The data set covers 19 point defects in crystals that contain sulfur. For each of them the change in volume per atom and distance to the site's neighbours were calculated in VASP with PBE+D3(BJ), and the results are listed in the table.

<table>
<tr><th>crystal</th><th>crystal structure</th><th>defect</th><th>change in volume (%)</th><th>mean distance to neighbours (Å)</th></tr>
<tr><td>Mo4Te3SeS4</td><td>P3m1</td><td>25% Cl</td><td>0.973</td><td>2.56</td></tr>
<tr><td>ZrTiSe2S2</td><td>P3m1</td><td>25% As</td><td>-2.264</td><td>2.64</td></tr>
<tr><td>GeSeS</td><td>P3m1</td><td>I-doped, cell of 27 atoms</td><td>5.363</td><td>2.91</td></tr>
<tr><td>W2TeS3</td><td>Pmn2_1</td><td>P-doped, cell of 24 atoms</td><td>-2.540</td><td>2.43</td></tr>
<tr><td>W2Mo2TeS7</td><td>P3m1</td><td>Sb-doped, cell of 36 atoms</td><td>2.487</td><td>2.60</td></tr>
<tr><td>W2Mo2Se3S5</td><td>P3m1</td><td>16.7% I</td><td>1.485</td><td>2.82</td></tr>
<tr><td>HfSnS4</td><td>P3m1</td><td>Se-doped, cell of 24 atoms</td><td>1.011</td><td>2.68</td></tr>
<tr><td>GaS</td><td>P6_3/mmc</td><td>Pb-doped, +1% biaxial strain in the (0001) plane, cell of 32 atoms</td><td>0.912</td><td>2.67</td></tr>
<tr><td>MoS2</td><td>P6_3/mmc</td><td>Nb-doped, cell of 24 atoms</td><td>0.356</td><td>2.43</td></tr>
<tr><td>NbWSe2S2</td><td>P3m1</td><td>25% Sb</td><td>1.061</td><td>3.00</td></tr>
<tr><td>MgAl2Se2S2</td><td>R-3m</td><td>Cu-doped, −2.4% biaxial strain in the (0001) plane, cell of 28 atoms</td><td>-0.422</td><td>2.46</td></tr>
<tr><td>WSeS</td><td>Cm</td><td>12.5% As</td><td>-0.447</td><td>2.56</td></tr>
<tr><td>WMo3Se2S6</td><td>Cm</td><td>Bi-doped, cell of 24 atoms</td><td>5.137</td><td>2.69</td></tr>
<tr><td>MoSeS</td><td>P-3m1</td><td>N-doped, cell of 24 atoms</td><td>-1.127</td><td>2.00</td></tr>
<tr><td>Al2SeS</td><td>P-6m2</td><td>As-doped, cell of 32 atoms</td><td>-0.692</td><td>2.41</td></tr>
<tr><td>Bi2Sb2Se3S3</td><td>Pm</td><td>8.33% P</td><td>-0.897</td><td>2.67</td></tr>
<tr><td>HfSeS</td><td>P3m1</td><td>Y-doped, cell of 27 atoms</td><td>0.727</td><td>2.74</td></tr>
<tr><td>In6Te3Se2S</td><td>P3m1</td><td>Ga-doped, cell of 48 atoms</td><td>-0.705</td><td>2.57</td></tr>
<tr><td>TiSnSeS3</td><td>P3m1</td><td>Ga-doped, cell of 24 atoms</td><td>-4.012</td><td>2.46</td></tr>
</table>

Among the crystals listed, the largest distance to the site's neighbours belongs to NbWSe2S2 with 25% Sb (3.00 Å) and the smallest distance to the site's neighbours to N-doped MoSeS (2.00 Å). A larger distance to the site's neighbours mostly goes together with a larger change in volume per atom in this set, with some exceptions.

An example that runs the other way is ZrTiSe2S2 with 25% As, whose distance to the site's neighbours of 2.64 Å is larger than the 2.43 Å of Nb-doped MoS2, while its change in volume per atom, -2.264 %, is smaller than the 0.356 % found for Nb-doped MoS2. Pb-doped GaS and Bi-doped WMo3Se2S6 have nearly the same distance to the site's neighbours, 2.67 Å and 2.69 Å, but clearly different changes in volume per atom, 0.912 % and 5.137 %.